**Calculated change in volume per atom, maximum atomic spin moment and density of states near the Fermi level for point defects in crystals that contain cobalt**

Here are the change in volume per atom, maximum atomic spin moment and density of states near the Fermi level for 8 point defects in crystals that contain cobalt. All values were calculated with PBE, using VASP 6.6.1.

<table>
<tr><th>crystal</th><th>crystal structure</th><th>defect</th><th>change in volume (%)</th><th>max. spin moment of an atom (μB)</th><th>DOS within 0.4 eV of the Fermi level (states/eV per atom)</th></tr>
<tr><td>FeCoSi</td><td>P-3m1</td><td>25% Ga, −1.2% biaxial strain in the (0001) plane</td><td>1.16</td><td>2.8</td><td>0.6</td></tr>
<tr><td>MnFe2Co2Ni7</td><td>Pmmm</td><td>7.14% Cu</td><td>0.63</td><td>3.3</td><td>0.9</td></tr>
<tr><td>MnCoNiPd</td><td>Pmmm</td><td>25% Zn</td><td>1.50</td><td>3.4</td><td>1.1</td></tr>
<tr><td>AlCo3Pt2</td><td>P2/m</td><td>12.5% Zn</td><td>-0.98</td><td>1.5</td><td>1.2</td></tr>
<tr><td>ScCo2</td><td>cubic Laves</td><td>12.5% Zr</td><td>0.06</td><td>1.0</td><td>1.2</td></tr>
<tr><td>Co3Rh2Ru</td><td>P3m1</td><td>16.7% Ni</td><td>0.17</td><td>1.8</td><td>1.2</td></tr>
<tr><td>TaCo2</td><td>cubic Laves</td><td>Cu-doped, cell of 24 atoms</td><td>0.45</td><td>0.2</td><td>1.4</td></tr>
<tr><td>NbCo2</td><td>I4_1/amd</td><td>6.25% Mn, −1% biaxial strain in the (001) plane</td><td>0.37</td><td>1.5</td><td>1.5</td></tr>
</table>

Of all the crystals here, MnCoNiPd with 25% Zn has the largest maximum atomic spin moment (3.4 μB), while Cu-doped TaCo2 has the smallest (0.2 μB). Crystals with a higher density of states near the Fermi level mostly have a smaller maximum atomic spin moment. This does not hold for MnCoNiPd with 25% Zn and FeCoSi with 25% Ga. Although MnCoNiPd with 25% Zn has a higher density of states near the Fermi level, 1.1 states/eV per atom against 0.6 states/eV per atom, its maximum atomic spin moment of 3.4 μB is larger than the 2.8 μB of FeCoSi with 25% Ga.